Table: defect formation energy, outward shift of the neighbours and maximum shift of a host atom of point defects in crystals that contain sulfur

Runs in UPET 0.3.1 with PET-OMat-S gave the defect formation energy, outward shift of the neighbours and maximum shift of a host atom of the 8 point defects in crystals that contain sulfur listed in the table.

| crystal | crystal structure | defect | defect formation energy (eV) | mean outward shift of neighbours (Å) | max. shift of a host atom (Å) |
|---|---|---|---|---|---|
| MgZn3Se2S2 | Amm2 | S vacancy, cell of 31 atoms | 3.6 | -0.18 | 0.6 |
| MgCd2S3 | P3m1 | S vacancy (next to 4 Cd), cell of 23 atoms | 2.7 | -0.28 | 0.7 |
| PbSnS2 | Amm2 | S-on-Pb antisite, cell of 24 atoms | 2.6 | 0.04 | 0.2 |
| Sn2SeS | R-3m | S vacancy, cell of 31 atoms | 1.7 | -0.10 | 0.3 |
| Ga2S3 | Cc | S vacancy (site 2 of 3), cell of 29 atoms | 1.6 | -0.05 | 0.6 |
| Cd4Hg2Se5S | P3m1 | Se-on-Hg antisite (next to 1 S and 3 Se), cell of 36 atoms | 1.5 | -0.02 | 0.3 |
| ZnCd2Se2S | Imm2 | Se-on-S antisite, cell of 30 atoms | 0.1 | 0.09 | 0.1 |
| Zn5Te2Se2S | R3m | Se-on-Te antisite (site 1 of 2), cell of 30 atoms | -0.6 | -0.13 | 0.2 |

A larger outward shift of the neighbours tended to go with a smaller maximum shift of a host atom in this table. The S vacancy in Ga2S3 and the Se-on-Te antisite in Zn5Te2Se2S were one exception. Although the S vacancy in Ga2S3 had the larger outward shift of the neighbours (-0.05 Å, against -0.13 Å for the Se-on-Te antisite in Zn5Te2Se2S), its maximum shift of a host atom of 0.6 Å was larger than the 0.2 Å of the Se-on-Te antisite in Zn5Te2Se2S. The outward shift of the neighbours was largest for the Se-on-S antisite in ZnCd2Se2S (0.09 Å) and smallest for the S vacancy in MgCd2S3 (-0.28 Å). The defects were neutral. Their energies were taken with atoms exchanged with the pure elements.